## Computed minimum optical phonon frequency and maximum zone-centre phonon frequency without LO shift, crystals that contain antimony

This table holds minimum optical phonon frequency and maximum zone-centre phonon frequency without LO shift of 11 crystals that contain antimony, each computed with optB88-vdW using CP2K.

```
crystal	structure	min. optical phonon at Γ (cm⁻¹)	max. phonon at Γ, no LO shift (cm⁻¹)
Rb3Sb	P6_3/mmc	31	95.4
K3Sb	P6_3/mmc	37	134.1
BiSbTe3	P2/m	29	148.1
Ge3Sb4	Fd-3m	-45	166.5
PdSb2	Pa-3	57	175.3
In2SbAs	P3m1	30	192.7
GaSb2	Pa-3	44	193.6
ZnSnSb2	P-4m2	52	194.1
AlGaInSb3	P3m1	37	300.5
GaInSbP	R3m	65	311.2
AlGaSbP	Pmm2	106	379.9
```

AlGaSbP has the highest minimum optical phonon frequency (106 cm⁻¹), Ge3Sb4 the lowest (-45 cm⁻¹). Crystals with a higher maximum zone-centre phonon frequency without LO shift mostly have a higher minimum optical phonon frequency. Not every pair follows this. For AlGaInSb3 the maximum zone-centre phonon frequency without LO shift is 300.5 cm⁻¹, for PdSb2 it is 175.3 cm⁻¹, yet the minimum optical phonon frequency of AlGaInSb3, at 37 cm⁻¹, is lower than the 57 cm⁻¹ of PdSb2. Of the entries, 4 contain gallium. Their minimum optical phonon frequency averages 63 cm⁻¹, that of the others 27 cm⁻¹. Where the table gives a negative frequency, the mode is imaginary. This form of the structure is thus not stable. Caveat: the calculations say nothing on whether all these crystals can be made, and some are paper crystals only.